### Crystals that contain cadmium: formation energy and elastic constant C44

Here we list formation energy and elastic constant C44 for 7 crystals that contain cadmium. The calculations used PBE+D3 and were run in CP2K.

```
crystal,formation energy (eV/atom),C44 (GPa)
CdTe (wurtzite),-0.42,9.94
Cd2Hg2SeS3 (P3m1),-0.43,11.42
Cd5Hg2TeS6 (R3m),-0.51,11.31
Cd3TeSeS (P3m1),-0.54,10.41
CdHgI4 (P-4m2),-0.72,6.93
CdHgBr4 (P-4m2),-0.85,2.48
Li2CdCl4 (spinel),-1.66,18.86
```

Knowing the elastic constant C44 of a crystal here does not help predict its formation energy. Li2CdCl4 has the highest elastic constant C44 in the table, 18.86 GPa. CdHgBr4 has the lowest elastic constant C44, 2.48 GPa.